# Band gaps across crystals that contain lead

Calculations with AM05, run in Quantum ESPRESSO 7.5, supply the band gaps of the 7 crystals that contain lead in the table. A prior relaxation with PBEsol supplies the crystal structures for these calculations. The mean atomic mass does not come from the calculations but follows directly from the formula.

```
crystal            structure  band gap (eV)  mean atomic mass (u)
MgPb                    Pmma            0.0                 115.8
BaPbO3      cubic perovskite            0.0                  78.5
PbZrO3                  P4mm            2.2                  69.3
ZrTiPb2O6               P4mm            1.7                  64.9
BaZrNbPbO6             F-43m            0.0                  62.5
Sc2ZrPbO6              I-42m            2.7                  48.4
Ca2PbF6                P-3m1            4.8                  44.6
```

The table shows a tendency for the mean atomic mass to decrease as the band gap increases. Compare PbZrO3 with BaZrNbPbO6: the band gap of PbZrO3, 2.2 eV, exceeds that of BaZrNbPbO6, 0.0 eV, yet the mean atomic mass of PbZrO3, 69.3 u, is higher than the 62.5 u of BaZrNbPbO6.